The table lists the change in volume per atom and density of states near the Fermi level of 11 point defects in crystals that contain iridium, calculated with PBEsol in Quantum ESPRESSO.

```
crystal     crystal structure                      defect  change in volume (%)  DOS within 0.4 eV of the Fermi level (states/eV per atom)
PtIr                     Pmmn  Au-doped, cell of 32 atoms                  0.40                                                      1.156
PtIr3                    Pmmn                      25% Au                  0.75                                                      1.080
IrRu                     R-3m  Pt-doped, cell of 32 atoms                  0.33                                                      0.934
TaCo2Ir                P4/mmm                    12.5% Ti                 −0.57                                                      0.862
Ir3Ru7                   P3m1                    4.76% Mn                 −0.63                                                      0.847
LiIr3                    Imm2                    16.7% Pd                  0.29                                                      0.693
PdIrGe                 P4/nmm  Zn-doped, cell of 24 atoms                  0.63                                                      0.542
Hf2TiIrSi4                 Pm                      25% Zr                  0.45                                                      0.472
IrO2                   rutile                    12.5% Sb                  1.88                                                      0.420
AlIr2Si2                P-3m1                      25% Cu                 −0.48                                                      0.292
Ir3WO8                    R-3                     12.5% N                 −0.02                                                      0.251
```

For Au-doped PtIr the density of states near the Fermi level is 1.156 states/eV per atom, the highest density of states near the Fermi level listed. For Ir3WO8 with 12.5% N it is 0.251 states/eV per atom, the lowest density of states near the Fermi level listed. Across these crystals, the change in volume per atom does not follow the density of states near the Fermi level in any clear way.